The following table summarizes the maximum atomic spin moment, mean nearest-neighbour distance and band gap of 7 crystals that contain chlorine, as calculated with GPAW at the PBEsol level. The mean atomic mass is included for reference and is derived from the chemical formula rather than from the calculations.

```
crystal	max. spin moment of an atom (μB)	mean atomic mass (u)	mean nearest-neighbour distance (Å)	band gap (eV)
FeCl3 (ReO3 type)	3.528	41	2.3421	0.7
ZrVCl6 (Fm-3m)	2.323	44	2.4138	0.4
Cs2CuCl4 (I4/mmm)	0.288	67	2.6828	0.0
Ca2FeCl2O2 (I4/mmm)	2.800	34	2.2940	0.0
Cs2RuCl6 (Fm-3m)	1.373	64	2.6006	0.0
LaCeCl6 (P-6)	0.938	61	2.8944	0.0
Na2OsBr3Cl3 (Fmm2)	1.293	65	2.5086	0.0
```

Of all entries, LaCeCl6 shows the largest mean nearest-neighbour distance (2.8944 Å) and Ca2FeCl2O2 the smallest (2.2940 Å). On the whole, crystals with a larger mean nearest-neighbour distance are found to have a smaller maximum atomic spin moment. An exception is found for FeCl3 and Ca2FeCl2O2. The mean nearest-neighbour distance of FeCl3 is larger (2.3421 Å against 2.2940 Å), yet its maximum atomic spin moment is larger (3.528 μB against 2.800 μB).